For 13 crystals that contain aluminium, I calculated the band gap and volume per atom with AM05, using ABINIT. The values are collected below. Note that the mean atomic mass column comes from the chemical formula, not from the calculations.

| crystal | structure | band gap (eV) | volume per atom (Å³) | mean atomic mass (u) |
|---|---|---|---|---|
| NbAl5 | P6_322 | 0.00 | 15.984 | 38.0 |
| Al5Mo | P6_322 | 0.00 | 15.135 | 38.5 |
| Al2GaF9 | P-3m1 | 6.21 | 12.339 | 24.6 |
| Al5InN6 | R3 | 2.94 | 11.190 | 27.8 |
| NbAl | WC type | 0.00 | 16.848 | 59.9 |
| Al5GaN6 | R3 | 3.72 | 10.600 | 24.1 |
| AlNi | CsCl type | 0.00 | 11.767 | 42.8 |
| TaAl | WC type | 0.00 | 16.755 | 104.0 |
| AlW | WC type | 0.00 | 15.206 | 105.4 |
| Al2PN | R3m | 0.00 | 14.917 | 24.7 |
| TiAl | WC type | 0.00 | 16.166 | 37.4 |
| AlAg | CsCl type | 0.00 | 16.130 | 67.4 |
| AlAg | R-3m | 0.00 | 16.177 | 67.4 |

Al5GaN6 shows the smallest volume per atom (10.600 Å³), and NbAl the largest (16.848 Å³). Crystals with a larger volume per atom tend to have a higher mean atomic mass as well, although the trend is not strict. An exception is NbAl: its volume per atom (16.848 Å³) is larger than that of AlW (15.206 Å³), yet its mean atomic mass (59.9 u) is lower than that of AlW (105.4 u). The 3 crystals that contain nitrogen have a mean volume per atom of 12.236 Å³, against 15.251 Å³ for the others. With volumes per atom of 16.848 Å³ and 16.755 Å³, NbAl and TaAl hardly differ in this respect, whereas their mean atomic masses of 59.9 u and 104.0 u do.